For 14 crystals of space group P6_3mc, the table gives minimum direct gaps. The values come from r2SCAN calculations run in VASP. Geometries come from a prior relaxation with PBEsol. The column of mean atomic mass is taken from the formulas alone.

\begin{tabular}{lrr}
\hline
crystal & mean atomic mass (u) & minimum direct gap (eV) \\
\hline
KSnP & 63 & 1.381 \\
MgS & 28 & 4.160 \\
SiGe6O8 & 39 & 3.004 \\
ZnS & 49 & 2.846 \\
SiCO4 & 17 & 6.265 \\
Ga3As2P & 65 & 1.168 \\
Al3InN4 & 31 & 3.202 \\
KMgSb & 62 & 1.009 \\
TiSiO4 & 23 & 4.591 \\
CdS & 72 & 1.632 \\
ZnSe & 72 & 1.971 \\
Cd3Te2Se & 112 & 0.838 \\
MgZn4O5 & 37 & 1.552 \\
KSnAs & 78 & 0.782 \\
\hline
\end{tabular}

The largest minimum direct gap in the table belongs to SiCO4, at 6.265 eV, and the smallest to KSnAs, at 0.782 eV. Crystals with a higher mean atomic mass mostly have a smaller minimum direct gap. The trend does not hold for CdS and KMgSb. Although the mean atomic mass of CdS is higher (72 u versus 62 u), its minimum direct gap is larger (1.632 eV versus 1.009 eV). Averaged over the 3 crystals that contain silicon, the minimum direct gap is 4.620 eV. The remaining crystals average 1.867 eV.